Crystals of space group I4_1/amd: Debye temperature and Young's modulus

The table lists Debye temperature and Young's modulus for 15 crystals of space group I4_1/amd, calculated with PBEsol in the unnamed plane-wave code.

```json
[
  {"crystal": "ZnAu2O4", "elastic Debye temperature (K)": 239.73, "Young's modulus (GPa)": 71},
  {"crystal": "GaCuTe2", "elastic Debye temperature (K)": 250.96, "Young's modulus (GPa)": 85},
  {"crystal": "Ge", "elastic Debye temperature (K)": 313.87, "Young's modulus (GPa)": 105},
  {"crystal": "ZrO2", "elastic Debye temperature (K)": 390.49, "Young's modulus (GPa)": 106},
  {"crystal": "TiSiS4", "elastic Debye temperature (K)": 488.38, "Young's modulus (GPa)": 118},
  {"crystal": "CaCr2O4", "elastic Debye temperature (K)": 471.58, "Young's modulus (GPa)": 119},
  {"crystal": "Si", "elastic Debye temperature (K)": 547.60, "Young's modulus (GPa)": 134},
  {"crystal": "SnO2", "elastic Debye temperature (K)": 401.72, "Young's modulus (GPa)": 136},
  {"crystal": "ThSi2", "elastic Debye temperature (K)": 317.05, "Young's modulus (GPa)": 139},
  {"crystal": "HfCuN2", "elastic Debye temperature (K)": 432.37, "Young's modulus (GPa)": 221},
  {"crystal": "CaHfN2", "elastic Debye temperature (K)": 472.26, "Young's modulus (GPa)": 229},
  {"crystal": "PaYO4", "elastic Debye temperature (K)": 465.72, "Young's modulus (GPa)": 234},
  {"crystal": "HfGeO4", "elastic Debye temperature (K)": 508.24, "Young's modulus (GPa)": 236},
  {"crystal": "BSbO4", "elastic Debye temperature (K)": 721.78, "Young's modulus (GPa)": 313},
  {"crystal": "MoB", "elastic Debye temperature (K)": 762.40, "Young's modulus (GPa)": 538}
]
```

Crystals with a higher Debye temperature mostly have a higher Young's modulus as well. Si and PaYO4 go against this. The Debye temperature is 547.60 K for Si and 465.72 K for PaYO4, while the Young's modulus is 134 GPa for Si and 234 GPa for PaYO4, so Si has the lower Young's modulus despite its higher Debye temperature. The highest Young's modulus in the table belongs to MoB, at 538 GPa. At the other end is ZnAu2O4, with 71 GPa.